# Substitution energy, change in volume per atom and distance to the site's neighbours, bromine-doped crystals that contain tellurium

Listed below are 11 bromine-doped crystals that contain tellurium. Their substitution energy, change in volume per atom and distance to the site's neighbours were calculated in UPET 0.3.1 with PET-OMAD-S.

```
crystal	crystal structure	defect	substitution energy (eV)	change in volume (%)	mean distance to neighbours (Å)
Cd3TeSe2	P-3m1	Br-doped, cell of 24 atoms	-1.173	-0.3	3.0056
CdPbTeSe	R3m	Br-doped, cell of 28 atoms	-0.957	0.1	3.1717
SnPbTeSe	R3m	Br-doped, cell of 28 atoms	-0.598	0.3	3.2531
InTe	I4/mcm	Br-doped, +1% biaxial strain in the (001) plane, cell of 32 atoms	-0.511	0.3	2.7787
Li2Cu2TeSe	P4mm	Br-doped, cell of 24 atoms	-0.014	0.3	2.8917
Cd4Te3S	Pmm2	Br-doped, cell of 32 atoms	0.009	2.3	2.9556
PdTeSe	P3m1	Br-doped, cell of 27 atoms	0.032	1.2	2.6836
PtTe2	CdI2 type	Br-doped, cell of 27 atoms	0.307	-0.2	2.7781
Cu3TeS3Cl	R3m	Br-doped, cell of 32 atoms	0.316	0.6	2.5397
PdPtTe4	P-3m1	Br-doped, cell of 24 atoms	0.414	0.1	2.7410
PtTeSe	Cm	Br-doped, cell of 27 atoms	0.483	0.7	2.6845
```

Distance to the site's neighbours is largest for Br-doped SnPbTeSe (3.2531 Å) and smallest for Br-doped Cu3TeS3Cl (2.5397 Å). Mostly, a crystal with a higher substitution energy has a smaller distance to the site's neighbours.

For Br-doped SnPbTeSe the substitution energy is higher than for Br-doped Cd3TeSe2 (-0.598 eV, -1.173 eV), but the distance to the site's neighbours is larger (3.2531 Å, 3.0056 Å). Br-doped Cd4Te3S and Br-doped InTe are a further exception: Br-doped Cd4Te3S has the higher substitution energy (0.009 eV against -0.511 eV), yet its distance to the site's neighbours is larger (2.9556 Å against 2.7787 Å). Mean distance to the site's neighbours: 3.0443 Å for the 3 crystals that contain cadmium, 2.7938 Å for the rest. The defects are neutral, and their energies refer to atoms exchanged with the pure elements.